# Crystals that contain antimony, density, formation energy and volume per atom

I ran PBE+D3(BJ) calculations in VASP for 16 crystals that contain antimony, and the table collects their density, formation energy and volume per atom. The mean atomic mass needs no calculation and follows directly from each formula.

| crystal | density (g/cm³) | mean atomic mass (u) | formation energy (eV/atom) | volume per atom (Å³) |
|---|---|---|---|---|
| VSbF8 (C2/m) | 3.95 | 32 | -2.410 | 13.64 |
| GaSbAsN (R3m) | 6.03 | 70 | 0.182 | 19.32 |
| AuSbS2 (P3m1) | 6.23 | 96 | 0.046 | 25.51 |
| Ga2SbAs (P3m1) | 5.40 | 84 | -0.160 | 25.84 |
| NbSbTe4 (Pmn2_1) | 7.31 | 121 | -0.140 | 27.46 |
| SbAsTe2Se (C2/m) | 6.35 | 106 | -0.114 | 27.78 |
| Bi2Sb6Te6SeS5 (Pm) | 6.37 | 108 | -0.247 | 28.08 |
| SbAsSeSI2 (P2_1) | 5.42 | 94 | -0.424 | 28.65 |
| Sb2Te2Se (Cm) | 6.56 | 116 | -0.118 | 29.25 |
| Bi3SbTe3S3 (Cm) | 6.96 | 123 | -0.269 | 29.31 |
| Bi2Sb2Te3Se3 (Pm) | 7.14 | 128 | -0.244 | 29.78 |
| InSb3Te5Se (Cm) | 6.60 | 120 | -0.123 | 30.14 |
| Bi2Sb6Te10SeS (Pm) | 6.85 | 127 | -0.186 | 30.75 |
| Bi2Sb2Te5Se (P2/m) | 7.18 | 138 | -0.196 | 31.89 |
| Bi4Sb4Te11Se (Pm) | 7.26 | 140 | -0.184 | 32.08 |
| CdSnSb2 (I-42d) | 5.69 | 119 | 0.037 | 34.61 |

The largest volume per atom in the table belongs to CdSnSb2 (34.61 Å³), the smallest to VSbF8 (13.64 Å³). Sorting by mean atomic mass puts the crystals roughly, but not exactly, in order of rising volume per atom. One exception is Bi2Sb2Te3Se3: its mean atomic mass is higher than that of CdSnSb2 (128 u against 119 u), yet its volume per atom is smaller (29.78 Å³ against 34.61 Å³). The 10 crystals that contain tellurium have a mean volume per atom of 29.65 Å³. The others average 24.59 Å³.